Crystals that contain aluminium compared by formation energy and minimum optical phonon frequency

Calculations with PBE in CP2K give the formation energy and minimum optical phonon frequency of the 8 crystals that contain aluminium collected in the table.

```
crystal     structure  formation energy (eV/atom)  min. optical phonon at Γ (cm⁻¹)
NbAl2          I4/mmm                     −0.1319                           216.00
TiAl2            Cmmm                     −0.4410                           212.61
Al4As3P         I-42m                     −0.5438                           106.57
AlInO3       P6_3/mmc                     −2.2289                            91.62
BaAl2          P4/nmm                     −0.2640                            77.01
AlAgTe2          R-3m                     −0.2153                            52.25
AlGa2SbAs2      I-4m2                     −0.3124                           −82.77
YScAlN3          Imm2                     −1.4779                          −222.97
```

Looking down the column for formation energy, we find the highest value for NbAl2 (−0.1319 eV/atom) and the lowest for AlInO3 (−2.2289 eV/atom). There is no obvious connection here between minimum optical phonon frequency and formation energy. Frequencies listed with a minus sign are imaginary frequencies. Where one appears, the structure is not stable in the form given.